## Table of volume per atom and density for crystals that contain nitrogen

For 15 crystals that contain nitrogen, the volume per atom and density were calculated with PBEsol in VASP and are given in the table.

```
crystal      structure  volume per atom (Å³)  density (g/cm³)
Al4In2Sb5N        P3m1                27.614              4.8
Ba3Zr3In2N2      P-4m2                24.223              6.5
Na3N            P6/mmm                20.035              1.7
ZnIn6SiN8           Pm                14.374              6.5
Ga3PN2           I-4m2                13.905              5.3
Al2In3N5         I-4m2                13.291              5.9
Y2ScN3           P-3m1                13.253              5.5
Ti2NbMoN2         Imm2                12.504              6.9
TaGaN2O           C2/m                11.988              8.2
ScAl3N4           Amm2                11.802              3.2
TaNbCN            P321                11.596             10.7
Ta2AlN3            P-6                10.736             11.1
Sc2AlGa3N6        P2/m                 9.903              5.7
Ti2CN             Cmmm                 9.588              5.3
GaB4P2N3           R3m                 9.295              3.9
```

Of all entries, Ta2AlN3 has the highest density, at 11.1 g/cm³, and Na3N the lowest, at 1.7 g/cm³. Sorting by density gives no recognisable order in volume per atom. Density is the mean atomic mass divided by the volume per atom. With mass in u and volume in Å³, multiplying by 1.6605 gives g/cm³. For the 3 crystals that contain tantalum, the mean density is 10.0 g/cm³, against 5.1 g/cm³ for the others.